Shear modulus and minimum direct gap of crystals that contain copper

The table below gives shear modulus and minimum direct gap for 18 crystals that contain copper. All values were obtained from PBEsol calculations carried out in VASP. The calculations say nothing about whether all of these crystals can be made, and several of them exist so far only on paper.

| crystal | shear modulus (GPa) | minimum direct gap (eV) |
|---|---|---|
| NaCu3S2 (C2/m) | 17.4 | 0.38 |
| LuCuS2 (P3m1) | 38.8 | 1.82 |
| Al2CuAgTe4 (I-4) | 21.2 | 1.06 |
| AlCd2CuTe4 (I-42m) | 18.4 | 0.80 |
| AlInCu2Se4 (P-3m1) | 12.1 | 0.74 |
| AlCuSe2 (R-3m) | 17.2 | 1.74 |
| Ga3CuP2Se2 (P-4m2) | 39.3 | 0.45 |
| Zn2AlCuS4 (I-42m) | 35.2 | 1.71 |
| CuI (wurtzite) | 16.6 | 1.24 |
| NaLiCu2Se2 (P4mm) | 18.7 | 0.31 |
| CaCu2SnSe4 (I-42m) | 9.4 | 0.31 |
| AlCuS2 (Pmn2_1) | 31.4 | 0.44 |
| CuSeCN (R3m) | 14.9 | 2.05 |
| ZnCu2SiS4 (I-4) | 37.5 | 1.63 |
| Ga2Cu2TeS3 (C2) | 33.6 | 0.58 |
| K3Cu3Sb2 (R-3m) | 11.3 | 1.17 |
| LiCu4BiO4 (C2) | 19.8 | 1.01 |
| BaSrCu4O4 (I-4m2) | 24.8 | 1.59 |

No systematic connection between the shear modulus and the minimum direct gap is apparent in these results. Although the shear modulus of NaCu3S2 (17.4 GPa) is close to that of AlCuSe2 (17.2 GPa), their minimum direct gaps differ clearly, at 0.38 eV and 1.74 eV. The values of the shear modulus span a range between CaCu2SnSe4, at 9.4 GPa, and Ga3CuP2Se2, at 39.3 GPa.